### Table of minimum direct gaps: crystals that contain tin

We calculated the minimum direct gaps of 10 crystals that contain tin with LDA in FLEUR MaX-R8.1 and give the results in the table. These values rest on structures relaxed earlier with PBE+D3(BJ). The column for mean atomic mass is taken from the formula alone.

| crystal | mean atomic mass (u) | minimum direct gap (eV) |
|---|---|---|
| MgSnO2 (P2_1/m) | 43.8 | 2.287 |
| SnO2 (P6_3mc) | 50.2 | 1.504 |
| SnCl4 (P2/c) | 52.1 | 2.118 |
| ZnSnO2 (P4mm) | 54.0 | 1.786 |
| ZrSnS4 (P-3m1) | 56.4 | 1.383 |
| SnS2 (Fd-3m) | 60.9 | 0.981 |
| Sn2SeS3 (Cm) | 68.8 | 1.038 |
| TiSn3Se4S4 (P3m1) | 70.7 | 0.287 |
| SnSeS (P2_1/m) | 76.6 | 0.707 |
| SnPbO2 (P4mm) | 89.5 | 1.728 |

In most cases a crystal whose minimum direct gap is larger than another's has a mean atomic mass that is lower. Compare SnPbO2 and SnS2: the minimum direct gap is 1.728 eV for SnPbO2 and 0.981 eV for SnS2, while the mean atomic mass is 89.5 u and 60.9 u. So here the larger minimum direct gap goes with the higher mean atomic mass. The 3 crystals that contain selenium have a mean minimum direct gap of 0.677 eV, the others one of 1.684 eV.